The density and mean nearest-neighbour distance shown here for 9 crystals that contain sulfur are calculated values. The chgnet package was used, with CHGNet 0.3.0 as the method. The mean atomic mass column is obtained from the formula alone, not from the calculations.

```
crystal  structure  density (g/cm³)  mean atomic mass (u)  mean nearest-neighbour distance (Å)
Rb2PtS2       Immm             5.18                    86                                 2.82
Ta3S2         Aem2            10.93                   121                                 2.49
ZnS         P6_3mc             4.00                    49                                 2.36
V3S4        P6_3/m             4.01                    40                                 2.33
Cd2SeS        P3m1             4.97                    84                                 2.61
FeCuSO        P3m1             4.57                    42                                 2.08
ZnCdSeS       Pmm2             4.85                    72                                 2.46
Hf3TiS8      I-42m             5.86                    70                                 2.47
FeS           R-3m             5.42                    44                                 2.39
```

Among the listed crystals, the mean nearest-neighbour distance is largest for Rb2PtS2, at 2.82 Å, and smallest for FeCuSO, at 2.08 Å. In general, the mean nearest-neighbour distance is larger where the mean atomic mass is higher. Ta3S2 and Rb2PtS2 go against this. Although the mean atomic mass of Ta3S2 (121 u) is higher than that of Rb2PtS2 (86 u), a smaller mean nearest-neighbour distance is obtained for Ta3S2: 2.49 Å against 2.82 Å.